This entry recorded the volume per atom and bulk modulus of 13 crystals of two elements. All values were calculated at the PBEsol level with VASP.

| crystal | structure | volume per atom (Å³) | bulk modulus (GPa) |
|---|---|---|---|
| CaYb | Pmmn | 38.909 | 16.68 |
| Sr2Hg | I4/mmm | 36.998 | 22.09 |
| BaPd | Cmcm | 28.868 | 35.42 |
| SiPb2 | fluorite | 28.425 | 47.12 |
| TlBi2 | P6/mmm | 30.599 | 47.56 |
| SiSn | I2_12_12_1 | 26.588 | 62.03 |
| Si3Sn | Fmm2 | 24.540 | 69.26 |
| Si5Ge3 | P-4m2 | 20.939 | 84.50 |
| CdAu | CsCl type | 18.350 | 117.26 |
| Ti3Hg | Cu3Au type | 16.947 | 128.82 |
| Nb3Cu | Cmmm | 16.043 | 176.37 |
| AlRu | P2_13 | 13.715 | 204.85 |
| SiO2 | Pa-3 | 7.367 | 330.61 |

- The bulk modulus ranged from 16.68 GPa for CaYb to 330.61 GPa for SiO2.
- Crystals with a larger volume per atom tended to have a lower bulk modulus.
- An exception was TlBi2: its volume per atom of 30.599 Å³ was larger than the 28.868 Å³ of BaPd, yet its bulk modulus, 47.56 GPa, was higher than that of BaPd, 35.42 GPa.